**Change in volume per atom and distance to the site's neighbours across point defects in crystals that contain silicon, computed values**

For 13 point defects in crystals that contain silicon we computed the change in volume per atom and distance to the site's neighbours with SevenNet-0 in SevenNet 0.13.0, and the results are collected in the table.

```
crystal   crystal structure                                                              defect  change in volume (%)  mean distance to neighbours (Å)
SiGe2                  C2/m                                           B-doped, cell of 24 atoms                  -3.8                           2.1574
SiGe5                  P3m1                                           B-doped, cell of 36 atoms                  -2.4                           2.1615
TiSiO4                   C2                                          Ta-doped, cell of 36 atoms                  -1.7                           1.8594
Si                     R-3m                      12.5% P, −2% biaxial strain in the (111) plane                  -1.0                           2.3447
Si2Sn                    Cm                                                             4.17% P                  -0.1                           2.4254
Si6Ge5Sn                 Cm                                          As-doped, cell of 24 atoms                   0.2                           2.5068
SiGe4C                 P3m1                                          Al-doped, cell of 24 atoms                   0.4                           2.4549
Si3GeC2                Imm2                                                               10% N                   0.6                           2.0090
SrAl2Si2              P-3m1                                           K-doped, cell of 30 atoms                   0.8                           3.2690
Si3C2                  R-3m                                           B-doped, cell of 40 atoms                   0.8                           2.0126
SnSiO4                 Cmmm  F-doped, +0.8% biaxial strain in the (001) plane, cell of 24 atoms                   1.5                           1.8342
Mo2Si3Ge               Amm2                                                            8.33% In                   2.5                           2.7553
Si3GeO8                Pmmm                                          In-doped, cell of 48 atoms                   3.9                           2.0756
```

The change in volume per atom spans the range from -3.8 % for B-doped SiGe2 to 3.9 % for In-doped Si3GeO8. Knowing the distance to the site's neighbours of a crystal in this table tells you little about its change in volume per atom.